For 7 point defects in crystals that contain bismuth, the maximum shift of a host atom, outward shift of the neighbours and defect formation energy listed in the table are results of calculations carried out with SevenNet at the SevenNet-l3i5 level.

```
crystal        crystal structure                                                              defect  max. shift of a host atom (Å)  mean outward shift of neighbours (Å)  defect formation energy (eV)
BiSb3Te6                      Cm                          Sb vacancy (site 2 of 3), cell of 29 atoms                           0.79                                  0.10                           1.1
NaBiS2                      R-3m                                 Na-on-Bi antisite, cell of 28 atoms                           0.12                                  0.08                          -0.1
Bi2Sb2Te5Se                    –  Se-on-Bi antisite (next to 1 Se and 5 Te), sheet, cell of 20 atoms                           1.24                                  0.15                           0.9
Ge2BiSb3Te8                   P1         Bi-on-Sb antisite (next to 3 Sb and 3 Te), cell of 28 atoms                           0.13                                  0.04                          -0.1
NiBi                   NiAs type                                 Bi-on-Ni antisite, cell of 32 atoms                           0.31                                  0.24                           1.7
Bi2SeO2                   I4/mmm                                        Bi vacancy, cell of 24 atoms                           0.18                                  0.17                           3.6
InBi2SbTe3Se3                  –  Se-on-Te antisite (next to 1 Bi and 2 In), sheet, cell of 20 atoms                           0.06                                 -0.03                          -0.3
```

Taken together, the entries show the maximum shift of a host atom growing with the outward shift of the neighbours in most cases, so that a larger outward shift of the neighbours mostly goes with a larger maximum shift of a host atom. One departure from the trend concerns the Bi-on-Ni antisite in NiBi and the Se-on-Bi antisite in Bi2Sb2Te5Se. Although the outward shift of the neighbours of the Bi-on-Ni antisite in NiBi is larger, at 0.24 Å compared with 0.15 Å, its maximum shift of a host atom is smaller, 0.31 Å against 1.24 Å. The largest maximum shift of a host atom in the set belongs to the Se-on-Bi antisite in Bi2Sb2Te5Se (1.24 Å), and the smallest to the Se-on-Te antisite in InBi2SbTe3Se3 (0.06 Å).